# Results for crystals that contain chlorine: band gaps

The table below lists the band gaps of 10 crystals that contain chlorine, calculated with HSE06 in the unnamed plane-wave code. The geometries used here were obtained from an earlier relaxation with PBE+D3(BJ). The mean atomic mass column is taken from the formula rather than from the calculations.

```
crystal              mean atomic mass (u)  band gap (eV)
GaCuAsCl (R3m)                      60.91          0.000
ZrHf2TiCl12 (P-31m)                 57.59          0.000
Sc2Br3Cl3 (R3)                      54.50          4.405
Li3AgAuCl5 (Imm2)                   50.29          2.143
Zn2PCl (P3m1)                       49.30          0.457
NbCl5 (I4/m)                        45.03          2.727
NbCl5 (P2_1/c)                      45.03          3.245
Al2PBrCl2 (P2/m)                    39.29          2.717
AlCuCl4 (P2/m)                      38.72          3.579
CaMgCl4 (P2/m)                      34.36          6.363
```

Sorting the table by band gap shows the mean atomic mass generally decreasing, with some exceptions. Sc2Br3Cl3 and Al2PBrCl2 go against this tendency. Sc2Br3Cl3 has the larger band gap (4.405 eV against 2.717 eV), yet its mean atomic mass is higher (54.50 u against 39.29 u).